On the density of states near the Fermi level and work function of films that contain iron

Here we turn to 10 films that contain iron. Their density of states near the Fermi level and work function, as listed in the table, come from calculations with PBEsol performed in VASP 6.6.1.

```
crystal         crystal structure                     film  DOS within 0.2 eV of the Fermi level (states/eV per atom)  work function (eV)
FeNi2(001)                   P2/m                    6.0 Å                                                       1.04                5.09
MnFeP2(010)                Pmn2_1                   10.4 Å                                                       0.82                4.92
Fe3Si(110)                  Fm-3m                    7.8 Å                                                       0.87                4.90
Fe5Os2Si7(110)                  –  14 Å, Os at the surface                                                       0.39                4.85
AlFe2B2(100)                 Cmmm                    5.8 Å                                                       0.79                4.83
Ga2Fe3Ru3(110)                  –   8 Å, Ru at the surface                                                       1.01                4.79
V2MnFe(110)                P4/mmm                    8.0 Å                                                       0.93                4.78
Ti2FeRu(110)                    –   8 Å, Ru at the surface                                                       0.74                4.77
FeNiB(110)                   Fmmm                    5.3 Å                                                       0.77                4.65
FeAg(111)                       –   9 Å, Fe at the surface                                                       1.38                4.43
```

Ordering the crystals by density of states near the Fermi level does not bring any clear order into their values of work function. The density of states near the Fermi level ranges from 0.39 states/eV per atom for Fe5Os2Si7(110) to 1.38 states/eV per atom for FeAg(111).